Calculated lattice parameter a and net spin moment per atom, crystals with the rock-salt structure

The table lists lattice parameter a and net spin moment per atom for 19 crystals with the rock-salt structure. We compute all values with r2SCAN in VASP 6.6.1.

| crystal | a (Å) | net moment per atom (μB) |
|---|---|---|
| NdSb | 4.541 | 0.000 |
| TmSb | 6.207 | 0.846 |
| ErSb | 6.203 | 1.409 |
| VO | 4.171 | 1.462 |
| CoO | 4.209 | 1.500 |
| NdS | 5.774 | 1.778 |
| HoSe | 5.770 | 1.787 |
| HoTe | 6.197 | 1.789 |
| NdO | 5.011 | 1.791 |
| NdSe | 6.016 | 1.813 |
| VCl | 5.336 | 1.939 |
| FeSe | 5.248 | 1.961 |
| HoSb | 6.200 | 1.975 |
| FeS | 4.997 | 1.999 |
| TbTe | 6.252 | 2.837 |
| TbSe | 5.764 | 2.874 |
| TbAs | 5.849 | 2.998 |
| TbN | 4.900 | 3.027 |
| GdS | 5.587 | 3.512 |

Comparing the lattice parameter a with the net spin moment per atom across the table reveals no clear pattern.